# Point defects in crystals that contain tantalum and their maximum shift of a host atom, defect formation energy and maximum atomic spin moment

This table contains 7 point defects in crystals that contain tantalum. Their maximum shift of a host atom, defect formation energy and maximum atomic spin moment were computed with PBE in VASP 6.6.1.

| crystal | crystal structure | defect | max. shift of a host atom (Å) | defect formation energy (eV) | max. spin moment of an atom (μB) |
|---|---|---|---|---|---|
| TaCu3S4 | P-43m | S-on-Cu antisite, cell of 32 atoms | 0.89 | 1.64 | 0.18 |
| TaNbCo4 | F-43m | Ta vacancy, cell of 23 atoms | 0.32 | 2.38 | 0.47 |
| TaCrO4 | Cmmm | Cr-on-Ta antisite, −3% biaxial strain in the (001) plane, cell of 24 atoms | 0.11 | 2.83 | 2.55 |
| TaNbO5 | C2/m | Nb vacancy, cell of 27 atoms | 3.09 | 12.53 | 0.35 |
| LuYTa2O8 | P2 | Ta vacancy (site 2 of 2), cell of 23 atoms | 0.98 | 15.01 | 0.21 |
| LuTaO4 | C2/c | Ta vacancy, cell of 23 atoms | 0.33 | 16.68 | 0.92 |
| MgHfTa2O8 | P2 | Ta vacancy (site 1 of 2), cell of 23 atoms | 0.36 | 17.59 | 0.76 |

In most cases, the maximum atomic spin moment is smaller where the maximum shift of a host atom is larger. An exception is formed by the Nb vacancy in TaNbO5 and the S-on-Cu antisite in TaCu3S4: the Nb vacancy in TaNbO5 has the larger maximum shift of a host atom (3.09 Å against 0.89 Å), yet its maximum atomic spin moment is larger (0.35 μB against 0.18 μB). The largest maximum shift of a host atom in the table is found for the Nb vacancy in TaNbO5 (3.09 Å), the smallest for the Cr-on-Ta antisite in TaCrO4 (0.11 Å). Only neutral defects are considered, and the exchange of atoms is taken to be with the pure elements.